**Sheets that contain tin: band gap, ionisation energy and layer spacing**

This table shows the band gap, ionisation energy and layer spacing of 7 sheets that contain tin. None of the values is measured: all were calculated in SIESTA 5.4.2 with LDA.

| crystal | band gap (eV) | ionisation energy (eV) | layer spacing (Å) |
|---|---|---|---|
| TiSnSe4 | 0.0 | 5.8 | 5.925 |
| ZrSn2S6 | 0.6 | 6.7 | 5.620 |
| SnSe2 | 0.5 | 6.1 | 5.793 |
| SnS2 | 1.2 | 6.6 | 5.524 |
| SnSb2Te4 | 0.3 | 4.8 | 13.567 |
| PtSnSe2S2 | 0.8 | 5.8 | 5.335 |
| TiSn2S6 | 0.3 | 6.4 | 5.546 |

Of all the crystals listed, SnS2 has the largest band gap, at 1.2 eV. The smallest band gap belongs to TiSnSe4, at 0.0 eV. If we compare the layer spacing with the band gap, we see a general tendency for a larger layer spacing to come with a smaller band gap.

We should not read too much into this tendency. For SnSe2 the layer spacing is 5.793 Å and for TiSn2S6 it is 5.546 Å, so SnSe2 has the larger layer spacing. Its band gap, however, is larger, at 0.5 eV against 0.3 eV. The 4 crystals that contain sulfur have a mean band gap of 0.7 eV, while the others average 0.3 eV. A similar layer spacing does not mean a similar band gap. SnS2 (5.524 Å) and TiSn2S6 (5.546 Å) show this, with band gaps of 1.2 eV and 0.3 eV.